This table covers electron affinity, ionisation energy and band gap for 7 films with (100) faces. The numbers come from calculations. They were run in PySCF with LDA. The geometries were not relaxed in this step. They had been relaxed with PBE before.

```json
[
  {"crystal": "Cs2SnCl6(100)", "crystal structure": "Fm-3m", "film": "15.2 Å", "electron affinity (eV)": 5.0, "ionisation energy (eV)": 7.4, "band gap (eV)": 2.366},
  {"crystal": "CsPbBr3(100)", "crystal structure": "I4/mcm", "film": "4.2 Å", "electron affinity (eV)": 4.4, "ionisation energy (eV)": 6.2, "band gap (eV)": 1.856},
  {"crystal": "Al2SeS(100)", "crystal structure": "Pmn2_1", "film": "7.5 Å", "electron affinity (eV)": 4.5, "ionisation energy (eV)": 5.9, "band gap (eV)": 1.434},
  {"crystal": "SnO2(100)", "crystal structure": "rutile", "film": "12.1 Å", "electron affinity (eV)": 7.4, "ionisation energy (eV)": 8.5, "band gap (eV)": 1.069},
  {"crystal": "Si2GeN4(100)", "crystal structure": "P2_1/m", "film": "13.5 Å", "electron affinity (eV)": 6.4, "ionisation energy (eV)": 7.4, "band gap (eV)": 1.002},
  {"crystal": "Sn2SeS(100)", "crystal structure": "Pmn2_1", "film": "8.2 Å", "electron affinity (eV)": 4.5, "ionisation energy (eV)": 5.4, "band gap (eV)": 0.849},
  {"crystal": "GeSnO4(100)", "crystal structure": "Cmmm", "film": "9.8 Å", "electron affinity (eV)": 7.8, "ionisation energy (eV)": 8.2, "band gap (eV)": 0.332}
]
```

Among these crystals, SnO2(100) has the highest ionisation energy. Sn2SeS(100) has the lowest one. A larger electron affinity mostly goes with a higher ionisation energy. The link is not strict. Not every pair fits. Sn2SeS(100) has the larger electron affinity, 4.5 eV compared with 4.4 eV for CsPbBr3(100). Its ionisation energy, 5.4 eV, is lower than the 6.2 eV of CsPbBr3(100).